**Computed values of defect formation energy and density of states near the Fermi level for point defects in crystals that contain titanium**

The defect formation energy and density of states near the Fermi level of 11 point defects in crystals that contain titanium were calculated with PBEsol by means of Quantum ESPRESSO. The values are reported in the table below.

```
crystal     crystal structure                               defect  defect formation energy (eV)  DOS within 0.4 eV of the Fermi level (states/eV per atom)
Ti2C                    Fd-3m          C vacancy, cell of 23 atoms                           3.1                                                      0.720
Ti2TaN3                 P-3m1         Ta vacancy, cell of 47 atoms                           0.6                                                      0.389
Hf2TiCN2                P-3m1         Ti vacancy, cell of 23 atoms                           3.9                                                      0.204
ZrTiNbN3                 I4mm  Nb-on-Zr antisite, cell of 30 atoms                           1.3                                                      0.419
TiS                 NiAs type          S vacancy, cell of 35 atoms                           4.4                                                      0.665
TiSe                NiAs type     B interstitial, cell of 37 atoms                           2.9                                                      0.621
HfTiSi4                  F222  Ti-on-Hf antisite, cell of 36 atoms                          −0.3                                                      0.345
Hf3Ti3N4                  R32     N interstitial, cell of 41 atoms                          −3.1                                                      0.405
HfTiVN3                  P3m1  Ti-on-Hf antisite, cell of 24 atoms                          −0.3                                                      0.470
ZrTi4N5                  R-3m     B interstitial, cell of 41 atoms                           4.7                                                      0.382
TiCo2NiSi5               Imm2         Ti vacancy, cell of 35 atoms                           2.9                                                      0.436
```

Within this set of crystals, the defect formation energy shows no evident dependence on the density of states near the Fermi level. Of all entries, the density of states near the Fermi level of the C vacancy in Ti2C is the highest, with 0.720 states/eV per atom. The density of states near the Fermi level of the Ti vacancy in Hf2TiCN2 is the lowest, with 0.204 states/eV per atom.

In each case the defect is neutral, and the energy is calculated for atoms exchanged with the pure elements.